**Films with (010) faces that contain silicon: ionisation energy, electron affinity and band gap**

I calculated the ionisation energy, electron affinity and band gap of 6 films with (010) faces that contain silicon with PBE, using SIESTA 5.4.2, and collected the results in the following table. All crystals had first been relaxed with PBEsol, and these structures were then used for the calculations.

```
crystal         crystal structure              film  ionisation energy (eV)  electron affinity (eV)  band gap (eV)
Al2SiGeO7(010)                 Cm            11.8 Å                   7.016                     4.2          2.825
Ga2SiGeO7(010)                 Cm            12.4 Å                   7.465                     4.8          2.699
SnSiO4(010)                  Cmmm            12.9 Å                   7.223                     5.7          1.480
Si2Ge3Sn(010)                Imm2   6.1 Å, H-capped                   4.233                     3.2          1.077
SrCaSi(010)                  Pnma             9.8 Å                   2.005                     1.4          0.601
SiGe(010)                    Imm2  19.4 Å, H-capped                   4.294                     3.9          0.412
```

Of all the crystals in the table, Al2SiGeO7(010) had the largest band gap (2.825 eV), and SiGe(010) had the smallest band gap (0.412 eV). When the crystals were compared, those with a larger band gap mostly also had a higher ionisation energy. The trend was broken by Al2SiGeO7(010) and Ga2SiGeO7(010): although the band gap of Al2SiGeO7(010) (2.825 eV) was larger than that of Ga2SiGeO7(010) (2.699 eV), its ionisation energy (7.016 eV) was lower than that of Ga2SiGeO7(010) (7.465 eV). Splitting the table into the 3 crystals that contain oxygen and the rest gave a mean band gap of 2.335 eV for the first group and 0.697 eV for the second.